The following table gathers 10 crystals of three elements. For each of them, the elastic constant C12 and volume per atom were obtained by calculation with PET-MAD-S 1.6 in UPET.

| crystal | C12 (GPa) | volume per atom (Å³) |
|---|---|---|
| Nb2Se8I (I422) | 12.7 | 27.941 |
| Al4GaSb5 (I-4) | 32.5 | 29.434 |
| HgZnTe2 (P3m1) | 33.0 | 31.919 |
| LaIn2Sn (P4/mmm) | 34.6 | 26.659 |
| LiHg2Bi (Heusler) | 38.7 | 24.874 |
| Lu2ScTl9 (P-3m1) | 42.9 | 25.330 |
| CrWO6 (P4/mmm) | 60.2 | 12.731 |
| CuAuSn2 (R3) | 80.5 | 20.873 |
| Si2CN (R-3m) | 105.5 | 8.658 |
| ScIrSi3 (I4mm) | 117.1 | 16.068 |

On the whole, the elastic constant C12 is lower where the volume per atom is larger. This is a tendency, not a strict law. HgZnTe2 is an exception: its volume per atom is larger than that of Nb2Se8I (31.919 Å³ against 27.941 Å³), yet its elastic constant C12 is higher, 33.0 GPa against 12.7 GPa. The elastic constant C12 spans a range from 12.7 GPa for Nb2Se8I up to 117.1 GPa for ScIrSi3.